Calculations with PET-OMAD-S+D3(BJ) in UPET provide the density and mean nearest-neighbour distance of the 11 crystals of space group P-3m1 gathered in the table below. Of the quantities in the table, only the mean atomic mass is not a calculated result, being given by the formula of each crystal.

| crystal | mean atomic mass (u) | density (g/cm³) | mean nearest-neighbour distance (Å) |
|---|---|---|---|
| BiSe | 144 | 8.724 | 2.9000 |
| SrMg2Bi2 | 111 | 6.202 | 2.9761 |
| WMoSe4 | 99 | 8.792 | 2.5058 |
| WSeS | 98 | 9.231 | 2.4305 |
| La2SO2 | 68 | 5.994 | 2.4897 |
| GaIn2N3 | 57 | 8.380 | 2.2177 |
| Mg2Al2Se5 | 55 | 4.174 | 2.4405 |
| AlIn2N3 | 50 | 7.603 | 2.1825 |
| CaZn2P2 | 47 | 4.364 | 2.4718 |
| ZrMo2O8 | 37 | 3.936 | 1.7817 |
| AlBN2 | 16 | 2.264 | 1.6541 |

The highest density in the table belongs to WSeS and the lowest to AlBN2, the two values being 9.231 g/cm³ and 2.264 g/cm³. Comparing the mean atomic mass with the density, one finds that the two mostly rise together, a higher mean atomic mass going with a higher density in most of the table. Compare BiSe and WSeS. Although the mean atomic mass of BiSe is higher (144 u against 98 u), its density (8.724 g/cm³) is lower than the 9.231 g/cm³ of WSeS. The lower density of BiSe may seem surprising, given that its atoms are heavier than those of WSeS. The explanation lies wholly in the volume per atom, which is 27.405 Å³ for BiSe and only 17.681 Å³ for WSeS, and density is the mean atomic mass divided by this volume. A mean density of 4.680 g/cm³ is found for the 3 crystals that contain aluminium, and of 6.953 g/cm³ for the rest.